For 6 crystals that contain palladium I ran vdW-DF3-opt2 calculations in Quantum ESPRESSO. The table shows the resulting density of states near the Fermi level, volume per atom and Fermi velocity. The mean atomic mass isn't a calculated result. It follows directly from the formula.

```
crystal	structure	DOS within 0.2 eV of the Fermi level (states/eV per atom)	volume per atom (Å³)	mean Fermi velocity (×10⁵ m/s)	mean atomic mass (u)
AgPd3	I4/mmm	1.4	15.388	2.35	107
CuPd	CsCl type	1.0	13.273	3.13	85
PdPtSi	half-Heusler	0.5	15.448	6.31	110
LiPd	CsCl type	0.3	12.976	7.51	57
AlPd	CsCl type	0.3	14.306	10.01	67
InCuPd2	P4/mmm	0.2	15.258	6.34	98
```

As a rough trend, the entries with a higher mean atomic mass also have a larger volume per atom. I'd point to CuPd and AlPd as one exception. The mean atomic mass is 85 u for CuPd and 67 u for AlPd, while the volume per atom is 13.273 Å³ for CuPd and 14.306 Å³ for AlPd, so the volume per atom of CuPd is smaller despite its higher mean atomic mass. The volume per atom ranges from 12.976 Å³ for LiPd up to 15.448 Å³ for PdPtSi.